**Degrees of spin polarisation near the Fermi level of crystals of space group Pmm2**

This table reports calculated degrees of spin polarisation near the Fermi level for 14 crystals of space group Pmm2. The calculations were made with WC in FLEUR MaX-R8.1. The crystal structures were relaxed beforehand with a different method, PBEsol. I obtained the mean atomic mass from the formula, not from the calculations.

| crystal | mean atomic mass (u) | degree of spin polarisation (%) |
|---|---|---|
| Co3Ni3Cu2 | 60 | 67 |
| CoCuAg2 | 85 | 67 |
| CoRhRu2 | 91 | 5 |
| CoNiSi2 | 43 | 24 |
| MnFePdPt | 103 | 40 |
| MnFeNiPd | 69 | 44 |
| CoCu3 | 62 | 54 |
| Ni2AgAu | 106 | 61 |
| Cr2WMoN4 | 55 | 11 |
| CoNiRu2 | 80 | 8 |
| VCuTeSe | 80 | 100 |
| Al4Co2NiIr | 60 | 10 |
| VCuSeS | 56 | 100 |
| MnCoNiPd | 70 | 35 |

Averaged over the 5 crystals that contain copper, the degree of spin polarisation near the Fermi level is 78 %. For the rest of the table, the mean is 26 %. The degree of spin polarisation near the Fermi level does not follow the mean atomic mass in any evident way here.